# Calculated volume per atom, electronic permittivity and density for crystals of two elements

Below are volume per atom, electronic permittivity and density for 6 crystals of two elements. The values come from r2SCAN calculations run in the unnamed code. No calculation went into the mean atomic mass. It is taken from the formula.

| crystal | volume per atom (Å³) | electronic relative permittivity | mean atomic mass (u) | density (g/cm³) |
|---|---|---|---|---|
| SiSe2 (C222_1) | 28.741 | 5.9 | 62.0 | 3.583 |
| Mg2C3 (Pnnm) | 12.527 | 5.1 | 16.9 | 2.244 |
| Ge3N4 (P31c) | 12.396 | 4.8 | 39.1 | 5.242 |
| ZrO2 (Pbcn) | 12.442 | 4.7 | 41.1 | 5.482 |
| HgF2 (fluorite) | 14.222 | 3.4 | 79.5 | 9.286 |
| SnF3 (Fm-3m) | 20.594 | 2.4 | 43.9 | 3.542 |

As a rule, where the mean atomic mass is higher, the volume per atom is larger too. The tendency does not always hold. For Ge3N4, the mean atomic mass is higher than for Mg2C3 (39.1 u against 16.9 u), and still its volume per atom is smaller (12.396 Å³ against 12.527 Å³). SiSe2 has the largest volume per atom in the table, 28.741 Å³. Ge3N4 has the smallest, 12.396 Å³.